Mean nearest-neighbour distance and minimum direct gap of crystals of space group R-3 that contain oxygen

Each row is one of 6 crystals of space group R-3 that contain oxygen. The mean nearest-neighbour distance and minimum direct gap come from calculations with PBE+D3. The program was CP2K.

| crystal | mean nearest-neighbour distance (Å) | minimum direct gap (eV) |
|---|---|---|
| MgCdC2O6 | 1.49 | 4.35 |
| CaMgC2O6 | 1.49 | 5.49 |
| Ba2BiSbO6 | 2.23 | 2.15 |
| AsHO3 | 1.62 | 2.29 |
| LiBiO3 | 2.11 | 1.13 |
| In2O3 | 2.15 | 1.00 |

Crystals with a larger minimum direct gap tend to have a smaller mean nearest-neighbour distance. The rule is not strict. Ba2BiSbO6 and LiBiO3 break the pattern. With 2.15 eV against 1.13 eV, Ba2BiSbO6 has the larger minimum direct gap. Its mean nearest-neighbour distance of 2.23 Å is larger than the 2.11 Å of LiBiO3. A calculation cannot show that a crystal can be made. Some of those listed exist only on paper.